## Table of maximum gap near the Fermi level and maximum atomic spin moment: point defects in crystals that contain aluminium

Using SIESTA at the PBEsol+D3 level, I obtained the maximum gap near the Fermi level and maximum atomic spin moment of 9 point defects in crystals that contain aluminium, as listed below. Before these calculations, I relaxed the crystal structures with r2SCAN.

```json
[
  {"crystal": "Al2SiO5", "crystal structure": "P-1", "defect": "Cd-doped, cell of 32 atoms", "max. gap near the Fermi level (eV)": 4.58, "max. spin moment of an atom (μB)": 0.2},
  {"crystal": "AlIn2As2P", "crystal structure": "Imm2", "defect": "In vacancy, cell of 29 atoms", "max. gap near the Fermi level (eV)": 0.60, "max. spin moment of an atom (μB)": 0.3},
  {"crystal": "AlAgTe2", "crystal structure": "I-42d", "defect": "Bi-doped, cell of 32 atoms", "max. gap near the Fermi level (eV)": 0.81, "max. spin moment of an atom (μB)": 0.4},
  {"crystal": "AlGa3O6", "crystal structure": "R3", "defect": "Ga vacancy (site 3 of 3), cell of 39 atoms", "max. gap near the Fermi level (eV)": 3.08, "max. spin moment of an atom (μB)": 0.5},
  {"crystal": "Al2Ga3InN6", "crystal structure": "Cm", "defect": "Ga vacancy (site 3 of 3), cell of 35 atoms", "max. gap near the Fermi level (eV)": 1.41, "max. spin moment of an atom (μB)": 0.6},
  {"crystal": "GaAlN2", "crystal structure": "P3m1", "defect": "Al vacancy (site 1 of 2), cell of 31 atoms", "max. gap near the Fermi level (eV)": 1.56, "max. spin moment of an atom (μB)": 0.6},
  {"crystal": "AlGa2N3", "crystal structure": "Imm2", "defect": "Al vacancy, cell of 29 atoms", "max. gap near the Fermi level (eV)": 1.67, "max. spin moment of an atom (μB)": 0.6},
  {"crystal": "Cs2Al2As2O7", "crystal structure": "Imm2", "defect": "N-doped, cell of 26 atoms", "max. gap near the Fermi level (eV)": 2.76, "max. spin moment of an atom (μB)": 0.7},
  {"crystal": "Na7Al3O8", "crystal structure": "P-1", "defect": "Al vacancy (site 1 of 3), cell of 35 atoms", "max. gap near the Fermi level (eV)": 2.35, "max. spin moment of an atom (μB)": 0.9}
]
```

In this table I find no clear relation between the maximum atomic spin moment and the maximum gap near the Fermi level. I find the largest maximum atomic spin moment for the Al vacancy in Na7Al3O8 (0.9 μB) and the smallest for Cd-doped Al2SiO5 (0.2 μB).